Calculations with UPET 0.3.1 at the PET-OMat-S+D3(BJ) level furnish the volume per atom and density of the 13 crystals of two elements collected in the following table. The mean atomic mass requires no calculation, being determined by the composition.

| crystal | mean atomic mass (u) | volume per atom (Å³) | density (g/cm³) |
|---|---|---|---|
| AuBr (P4_2/ncm) | 138.4 | 27.180 | 8.458 |
| HgCl2 (Pnma) | 90.5 | 27.785 | 5.408 |
| ZrBr4 (P2/c) | 82.2 | 32.443 | 4.206 |
| Gd2O3 (P6/mmm) | 72.5 | 19.519 | 6.168 |
| CdS (P3m1) | 72.2 | 25.194 | 4.761 |
| ZnSe (wurtzite) | 72.2 | 22.684 | 5.283 |
| Sn3N4 (P31c) | 58.9 | 17.029 | 5.742 |
| SeS (P2) | 55.5 | 24.402 | 3.778 |
| Cu2S (antifluorite) | 53.1 | 13.635 | 6.461 |
| GaS (R3m) | 50.9 | 21.395 | 3.950 |
| BiF5 (I4/m) | 50.7 | 15.671 | 5.368 |
| SeS2 (C2) | 47.7 | 23.682 | 3.344 |
| TiO2 (Pbca) | 26.6 | 10.826 | 4.083 |

The extremes of volume per atom are found in ZrBr4 (32.443 Å³) and TiO2 (10.826 Å³). A higher mean atomic mass tends to accompany a larger volume per atom in this table. The tendency does not hold for Gd2O3 and SeS. Although the mean atomic mass of Gd2O3 is higher (72.5 u as against 55.5 u), its volume per atom of 19.519 Å³ is smaller than the 24.402 Å³ of SeS.